## Table: mean nearest-neighbour distance and density for crystals of three elements

Runs with HSE06 in the unnamed code give the mean nearest-neighbour distance and density of 7 crystals of three elements shown below. Mean atomic masses come from the chemical formulas, not from the calculations.

| crystal | structure | mean atomic mass (u) | mean nearest-neighbour distance (Å) | density (g/cm³) |
|---|---|---|---|---|
| ScAl3N4 | Amm2 | 22.74 | 1.90 | 3.210 |
| Mg3HgTe4 | P-43m | 97.99 | 2.80 | 4.767 |
| Al2In3Sb5 | R3m | 100.72 | 2.74 | 5.114 |
| GeSnO4 | I4_1md | 42.56 | 1.90 | 6.628 |
| NbAgN2 | R-3m | 57.20 | 2.09 | 7.114 |
| TaNb2In | P2/c | 120.40 | 2.80 | 10.276 |
| PdPt3Si4 | P-1 | 100.50 | 2.42 | 11.250 |

Across the table, mean nearest-neighbour distances and mean atomic masses mostly rise together. Exceptions exist, among them Mg3HgTe4 and Al2In3Sb5. The mean nearest-neighbour distance of Mg3HgTe4 is larger (2.80 Å versus 2.74 Å), while its mean atomic mass is lower (97.99 u versus 100.72 u).